Comparison of volume per atom and density across crystals that contain hafnium

For 7 crystals that contain hafnium, we calculated the volume per atom and density with PBE in CP2K 2026.2, and the results are collected below.

\begin{tabular}{lrr}
\hline
crystal & volume per atom (Å³) & density (g/cm³) \\
\hline
Hf3Si4Ge7 (Cm) & 19.54 & 7.0 \\
Mg2ZrHfO6 (P4/mmm) & 13.65 & 5.0 \\
KLaHfTiO6 (F-43m) & 12.98 & 6.4 \\
ZrHfSiN4 (I2\_12\_12\_1) & 12.54 & 6.7 \\
HfO2 (Pbca) & 11.47 & 10.2 \\
Hf3SnO8 (P-4m2) & 11.47 & 9.4 \\
HfCrNO (R3m) & 10.53 & 10.3 \\
\hline
\end{tabular}

There is a general tendency here: where the volume per atom is larger, the density is usually lower. This does not hold for Hf3Si4Ge7 and KLaHfTiO6. The volume per atom of Hf3Si4Ge7 is larger (19.54 Å³ against 12.98 Å³), but its density of 7.0 g/cm³ is higher than the 6.4 g/cm³ of KLaHfTiO6. Hf3Si4Ge7 is denser than KLaHfTiO6 despite having more volume per atom. This is because its atoms are heavier on average: 82.6 u against 50.0 u. It should be kept in mind that this sort of calculation does not establish whether the crystals can be made, and some are purely hypothetical.